# Ionisation energy, band gap and electron affinity of films that contain silicon

This table lists the ionisation energy, band gap and electron affinity of 6 films that contain silicon. We calculate all values with PBE in GPAW.

| crystal | crystal structure | film | ionisation energy (eV) | band gap (eV) | electron affinity (eV) |
|---|---|---|---|---|---|
| SiGe(110) | zinc blende | 17.8 Å, H-capped | 4.46 | 0.88 | 3.583 |
| Si2Sn(100) | I-4m2 | 8.3 Å, H-capped | 4.53 | 0.82 | 3.710 |
| SiGe2Sn(11-20) | R3m | 8.4 Å, H-capped | 4.58 | 0.95 | 3.635 |
| SiGe4(001) | C2/m | 16.5 Å, H-capped | 4.60 | 0.82 | 3.775 |
| ZnSiN2(11-20) | P3m1 | 6.1 Å | 5.38 | 1.29 | 4.094 |
| SiCO4(010) | – | 8 Å, O at the surface | 8.13 | 5.60 | 2.530 |

- The band gap and the ionisation energy tend to rise together: a larger band gap usually comes with a higher ionisation energy.
- The tendency does not hold for SiGe(110) and SiGe4(001). Although SiGe(110) has a larger band gap (0.88 eV, against 0.82 eV for SiGe4(001)), its ionisation energy of 4.46 eV is lower than the 4.60 eV of SiGe4(001).
- The mean band gap is 0.88 eV among the 3 crystals that contain germanium and 2.57 eV among the others.